For 9 crystals of three elements, the volume per atom, density and formation energy were computed with PBEsol in VASP, and the results appear in the table. Unlike the other columns, the mean atomic mass required no calculation beyond the formula.

```
crystal    structure  volume per atom (Å³)  density (g/cm³)  mean atomic mass (u)  formation energy (eV/atom)
ZnHg3Se4        P3m1                  27.3            7.466                 122.9                      -0.286
RuPbSe4         Cmmm                  25.4            6.808                 104.0                       0.076
HfFeGe         P-62m                  14.7           11.586                 102.3                      -0.635
TiGaSb          Fdd2                  18.0            7.373                  79.8                      -0.413
Cd4SnS5         R-3m                  20.5            5.912                  72.9                      -0.524
Al5Cu4Rh3       Cmm2                  13.5            7.148                  58.2                      -0.230
LaScO3          C2/c                  13.1            5.869                  46.4                      -3.628
LiMg14Hf        Amm2                  22.0            2.476                  32.9                       0.054
VCrO3            R3c                   9.8            5.137                  30.2                      -2.128
```

Broadly, the crystals with the larger volumes per atom were also those with the higher formation energies. One exception was Cd4SnS5 compared with Al5Cu4Rh3. Its volume per atom was larger, at 20.5 Å³ versus 13.5 Å³, but its formation energy, at -0.524 eV/atom, was lower than the -0.230 eV/atom of Al5Cu4Rh3.